All effective electron mass, band gap and effective hole mass values for the 18 crystals that contain oxygen below were calculated in the unnamed code at the r2SCAN+rVV10 level.

```json
[
  {"crystal": "AlGaIn2O6 (R3)", "electron mass (mₑ)": 0.26, "band gap (eV)": 2.883, "hole mass (mₑ)": 1.677},
  {"crystal": "SiGeSn2O8 (Immm)", "electron mass (mₑ)": 0.27, "band gap (eV)": 2.387, "hole mass (mₑ)": 1.472},
  {"crystal": "Si3GeSn4O16 (Imm2)", "electron mass (mₑ)": 0.29, "band gap (eV)": 2.706, "hole mass (mₑ)": 1.477},
  {"crystal": "ScAlGa2O6 (P-6m2)", "electron mass (mₑ)": 0.30, "band gap (eV)": 3.307, "hole mass (mₑ)": 0.792},
  {"crystal": "TiZn4SiO8 (F-43m)", "electron mass (mₑ)": 0.34, "band gap (eV)": 3.267, "hole mass (mₑ)": 1.221},
  {"crystal": "Sr2HfSnO6 (Fm-3m)", "electron mass (mₑ)": 0.36, "band gap (eV)": 4.906, "hole mass (mₑ)": 1.202},
  {"crystal": "Si3GeO8 (Cmmm)", "electron mass (mₑ)": 0.45, "band gap (eV)": 4.955, "hole mass (mₑ)": 1.250},
  {"crystal": "Li2Nb2PbO7 (I4/mmm)", "electron mass (mₑ)": 0.47, "band gap (eV)": 1.990, "hole mass (mₑ)": 0.979},
  {"crystal": "MgGe3Sn2O6 (Pmm2)", "electron mass (mₑ)": 0.52, "band gap (eV)": 0.960, "hole mass (mₑ)": 0.769},
  {"crystal": "SrHfAl2O6 (P4/mmm)", "electron mass (mₑ)": 0.59, "band gap (eV)": 2.596, "hole mass (mₑ)": 1.736},
  {"crystal": "CaZnSn2O4 (P4mm)", "electron mass (mₑ)": 0.70, "band gap (eV)": 1.666, "hole mass (mₑ)": 0.926},
  {"crystal": "Ba2TaAsO6 (Fm-3m)", "electron mass (mₑ)": 0.70, "band gap (eV)": 2.555, "hole mass (mₑ)": 0.322},
  {"crystal": "SrHfTiPbO6 (Pmmm)", "electron mass (mₑ)": 0.80, "band gap (eV)": 2.660, "hole mass (mₑ)": 0.505},
  {"crystal": "NiO2 (CdI2 type)", "electron mass (mₑ)": 0.81, "band gap (eV)": 1.264, "hole mass (mₑ)": 3.374},
  {"crystal": "Sr2NbBiO6 (Amm2)", "electron mass (mₑ)": 0.83, "band gap (eV)": 3.360, "hole mass (mₑ)": 1.288},
  {"crystal": "AgCNO (Cm)", "electron mass (mₑ)": 0.93, "band gap (eV)": 2.571, "hole mass (mₑ)": 1.575},
  {"crystal": "CrClO (Pmmn)", "electron mass (mₑ)": 1.55, "band gap (eV)": 1.554, "hole mass (mₑ)": 1.110},
  {"crystal": "LaTaO4 (P2/c)", "electron mass (mₑ)": 1.58, "band gap (eV)": 4.434, "hole mass (mₑ)": 1.885}
]
```

At one end of the range stands LaTaO4, whose effective electron mass of 1.58 mₑ is the largest in the table, and at the other end AlGaIn2O6, with 0.26 mₑ. Across these entries, the band gap does not follow the effective electron mass in any recognizable way. Taken separately, the 4 crystals that contain silicon average 0.34 mₑ in effective electron mass, and the rest average 0.74 mₑ.